Crystals of two elements: longitudinal speed of sound, maximum zone-centre phonon frequency without LO shift and elastic constant C44 from calculation

The table lists the calculated longitudinal speed of sound, maximum zone-centre phonon frequency without LO shift and elastic constant C44 of 10 crystals of two elements, obtained at the r2SCAN level with VASP.

```
crystal	longitudinal speed of sound (km/s)	max. phonon at Γ, no LO shift (cm⁻¹)	C44 (GPa)
AgI (rock salt)	2.8	57.9	10.77
PtPb (NiAs type)	3.2	162.0	37.20
HgPd (P4/mmm)	3.5	154.1	50.53
CdSe (rock salt)	4.1	90.6	30.26
SrPd2 (cubic Laves)	4.1	211.3	42.94
BaS (rock salt)	4.4	148.2	19.29
WSe3 (ReO3 type)	4.7	230.3	18.93
MgS (R3m)	6.6	380.2	19.48
NbN (WC type)	8.8	533.5	226.85
BeO (P4_2/mnm)	11.6	989.4	138.94
```

Crystals with a higher maximum zone-centre phonon frequency without LO shift mostly had a higher longitudinal speed of sound as well. Not every pair followed this tendency. PtPb had the higher maximum zone-centre phonon frequency without LO shift (162.0 cm⁻¹ against 90.6 cm⁻¹ for CdSe), yet its longitudinal speed of sound was lower: 3.2 km/s against 4.1 km/s. The highest maximum zone-centre phonon frequency without LO shift belonged to BeO (989.4 cm⁻¹), the lowest to AgI (57.9 cm⁻¹).